The table gives the effective hole mass, volume per atom and minimum direct gap of 12 crystals of three elements, all of which I computed at the WC level using GPAW.

| crystal | structure | hole mass (mₑ) | volume per atom (Å³) | minimum direct gap (eV) |
|---|---|---|---|---|
| YGaO3 | R-3c | 1.1 | 11.11 | 3.79 |
| PbTiO3 | cubic perovskite | 0.4 | 12.08 | 1.56 |
| YTaO4 | Cmmm | 2.3 | 13.12 | 2.70 |
| TiNiSi | half-Heusler | 1.2 | 14.07 | 1.28 |
| AlPO4 | I-4 | 4.2 | 15.85 | 5.83 |
| ZrCoAs | half-Heusler | 1.2 | 16.07 | 1.96 |
| Ba3SnO4 | Amm2 | 0.6 | 19.93 | 2.25 |
| HfInAu | half-Heusler | 0.5 | 21.82 | 0.76 |
| AlGa4As5 | I-4 | 0.1 | 23.01 | 0.65 |
| AlIn3P4 | P-43m | 0.2 | 23.95 | 1.18 |
| GaAlSb2 | R3m | 0.1 | 28.82 | 0.31 |
| KSnAs | P6_3mc | 0.3 | 30.87 | 0.46 |

The mean effective hole mass is 1.7 mₑ for the 5 crystals that contain oxygen and 0.5 mₑ for those that do not. As a rule, though not without exceptions, the crystals with a larger minimum direct gap are also those whose effective hole mass is larger. An exception is found for Ba3SnO4 and TiNiSi: the minimum direct gap of Ba3SnO4 is larger (2.25 eV against 1.28 eV), yet its effective hole mass is smaller (0.6 mₑ against 1.2 mₑ).